## Calculated work function and surface energy of films with (10-10) faces

Below are the work function and surface energy of 8 films with (10-10) faces, each obtained from a PBEsol calculation in VASP 6.6.1.

| crystal | crystal structure | film | work function (eV) | surface energy (J/m²) |
|---|---|---|---|---|
| BaMoS3(10-10) | P6_3/mmc | 11.5 Å | 3.662 | 0.31 |
| Pb5Sb(10-10) | R32 | 3.4 Å | 3.976 | 0.49 |
| Sn3Te2Se(10-10) | P-3m1 | 3.8 Å | 4.308 | 0.55 |
| BaTl2(10-10) | P6_3/mmc | 4.5 Å | 3.173 | 0.71 |
| PdBi(10-10) | NiAs type | 7.4 Å | 4.360 | 0.83 |
| ZnCu(10-10) | R-3m | 4.5 Å | 4.468 | 1.30 |
| Ti2NbAl3(10-10) | P-3m1 | 11.7 Å | 4.123 | 2.07 |
| TaC(10-10) | P6_3mc | 11.8 Å | 4.788 | 2.27 |

In most cases, the work function is larger where the surface energy is higher. Compare BaTl2(10-10) and Pb5Sb(10-10): surface energy 0.71 J/m² against 0.49 J/m², work function 3.173 eV against 3.976 eV. Despite the higher surface energy, BaTl2(10-10) has the smaller work function.